Listed here are the shear modulus, volume per atom, minimum optical phonon frequency and formation energy of 8 crystals that contain silicon. All values were obtained from SevenNet-l3i5 calculations run in SevenNet.

```
crystal,structure,shear modulus (GPa),volume per atom (Å³),min. optical phonon at Γ (cm⁻¹),formation energy (eV/atom)
SiO2,P4_12_12,40.7,15.4,27.99,-2.80
Si3SnO8,C2,23.4,16.5,59.62,-2.41
Cd3Ni4Si3,Pm,36.4,15.1,61.82,-0.28
HfTaSi,Ima2,63.5,17.4,75.86,-0.61
HfNbSi2O8,P2,51.2,11.1,87.47,-2.67
HfTiSi2Ge2,C2,64.4,16.2,99.22,-0.46
W2MoSi6,C2/m,98.5,13.7,102.34,-0.41
Ti3NbSi8,C222,65.2,14.3,137.90,-0.58
```

On the whole, shear modulus increases along with minimum optical phonon frequency: where the minimum optical phonon frequency is higher, the shear modulus is usually higher too. Exceptions exist, such as Si3SnO8 compared with SiO2. The minimum optical phonon frequency of Si3SnO8 (59.62 cm⁻¹) is higher than that of SiO2 (27.99 cm⁻¹), but its shear modulus (23.4 GPa) is lower than 40.7 GPa.